## Crystals that contain tin, with mean nearest-neighbour distance, bulk modulus and elastic constant C44

Each of the 9 crystals that contain tin in this table has its mean nearest-neighbour distance, bulk modulus and elastic constant C44 given, calculated with PBEsol in VASP.

```
crystal            structure  mean nearest-neighbour distance (Å)  bulk modulus (GPa)  C44 (GPa)
SrAlSn              P6_3/mmc                               2.9287               43.04      37.64
SnPb3Te3Se            P4/mmm                               3.1059               47.60      14.78
CdSn2Te2Se              P3m1                               3.0017               52.71      25.99
MgSnPbSe3               P3m1                               2.8817               57.56      40.71
Zr3Sn                  Pm-3n                               2.8670              111.40      31.32
LuRu2Sn              Heusler                               2.7979              175.70      82.05
HfSnO3      cubic perovskite                               2.2167              181.93      65.36
TiCo2Sn              Heusler                               2.5997              185.26     105.31
Ti2SnPbO6              Fm-3m                               2.1178              190.58      95.18
```

The elastic constant C44 ranges from 14.78 GPa for SnPb3Te3Se up to 105.31 GPa for TiCo2Sn. Crystals with a higher elastic constant C44 mostly have a smaller mean nearest-neighbour distance. Compare SrAlSn and Zr3Sn. The elastic constant C44 of SrAlSn is higher, 37.64 GPa against 31.32 GPa, but its mean nearest-neighbour distance is larger: 2.9287 Å against 2.8670 Å. Split the table: 3 crystals contain selenium. Their mean elastic constant C44 is 27.16 GPa, against 69.48 GPa for the rest.